**Density and mean nearest-neighbour distance of crystals of space group P3m1 that contain nitrogen**

The density and mean nearest-neighbour distance listed here for 10 crystals of space group P3m1 that contain nitrogen are calculated values. We obtained them with PBEsol in Quantum ESPRESSO. The column with the mean atomic mass was not calculated. It is simply worked out from the chemical formula.

| crystal | density (g/cm³) | mean atomic mass (u) | mean nearest-neighbour distance (Å) |
|---|---|---|---|
| VW7N8 | 15.35 | 90.62 | 2.13 |
| TaWN2 | 13.36 | 98.20 | 1.96 |
| Hf2NbCN2 | 11.97 | 81.65 | 2.22 |
| YAlIn2N4 | 5.65 | 50.19 | 2.07 |
| Al2InN3 | 4.84 | 35.13 | 1.92 |
| YAl3Ga2N6 | 4.59 | 32.78 | 1.94 |
| Al4GaInN6 | 4.57 | 31.38 | 1.91 |
| ScAl2InN4 | 4.45 | 33.72 | 1.95 |
| Al3Sb2N | 4.19 | 56.41 | 2.27 |
| AlAsN2 | 3.95 | 32.48 | 1.91 |

As a rule, the mean nearest-neighbour distance is larger where the mean atomic mass is higher. This is a tendency, not a strict law. TaWN2 and Al3Sb2N go against this tendency. TaWN2 has the higher mean atomic mass of the two (98.20 u against 56.41 u), yet its mean nearest-neighbour distance (1.96 Å) is smaller than that of Al3Sb2N (2.27 Å).